Distance to the site's neighbours and change in volume per atom of point defects in crystals that contain aluminium

We look at the distance to the site's neighbours and change in volume per atom of 15 point defects in crystals that contain aluminium. The numbers are calculated, not measured. The method is PET-OMat-S, and the program is UPET 0.3.1.

| crystal | crystal structure | defect | mean distance to neighbours (Å) | change in volume (%) |
|---|---|---|---|---|
| Al4As3P | Pmm2 | Sn-doped, cell of 32 atoms | 2.617 | 2.02 |
| ScAlO3 | R3m | Ti-doped, cell of 35 atoms | 2.028 | -1.16 |
| Al4AsP3 | Amm2 | 25% Pb | 2.708 | 10.07 |
| GaAlP2 | Pmn2_1 | 25% Cd, +1.5% biaxial strain in the (001) plane | 2.541 | 2.26 |
| Al2AsP | P-4m2 | 12.5% Te | 2.681 | 1.38 |
| Al2InSbAs2 | P3m1 | 25% Se | 2.696 | -1.27 |
| AlGa5N6 | R3 | 10% Fe | 2.001 | 0.31 |
| Al2B3Sb5 | Imm2 | 10% Te | 2.405 | 0.90 |
| AlPt3 | I4/mcm | Pb-doped, cell of 32 atoms | 2.883 | 2.04 |
| AlGaAsP | R3m | Si-doped, cell of 28 atoms | 2.369 | -0.62 |
| Ti3AlC | Pm-3m | Si-doped, cell of 40 atoms | 2.908 | -0.52 |
| Al2In2Sb3P | R3m | Si-doped, cell of 32 atoms | 2.590 | 0.06 |
| Al2Cu | CdI2 type | 5.56% Zn | 2.763 | -0.39 |
| Zr10AlGaSn6 | P-31m | 10% Hf | 3.039 | -0.24 |
| Al4Sb3As | I-42m | 12.5% Pb | 2.932 | 4.47 |

The change in volume per atom is largest for Al4AsP3 with 25% Pb (10.07 %). It is smallest for Al2InSbAs2 with 25% Se (-1.27 %). The distance to the site's neighbours and the change in volume per atom show no clear relation in this table. Compare Si-doped Ti3AlC with Al4Sb3As with 12.5% Pb. The distance to the site's neighbours is almost equal, 2.908 Å against 2.932 Å. The change in volume per atom, however, is -0.52 % against 4.47 %.